The table lists 9 sheets that contain tungsten together with their mean nearest-neighbour distance and electron affinity, calculated with PBE in CP2K.

```
crystal    mean nearest-neighbour distance (Å)  electron affinity (eV)
W3Te2S4                                  2.491                    3.52
W3Se4S2                                  2.475                    3.63
W2SeS3                                   2.436                    3.76
W3MoSe2S6                                2.434                    3.90
Cu2WS4                                   2.271                    3.90
WMoSeS3                                  2.435                    4.00
WMo3Se2S6                                2.436                    4.09
NbReW2S8                                 2.410                    4.18
WMoO4                                    2.030                    5.82
```

- The largest mean nearest-neighbour distance in the table belongs to W3Te2S4, with 2.491 Å, and the smallest to WMoO4, with 2.030 Å.
- The electron affinity and the mean nearest-neighbour distance tend to move in opposite directions across the table.
- Of WMo3Se2S6 and W3MoSe2S6, it is WMo3Se2S6 that has the larger electron affinity (4.09 eV, against 3.90 eV for W3MoSe2S6). Its mean nearest-neighbour distance, however, is larger: 2.436 Å against 2.434 Å.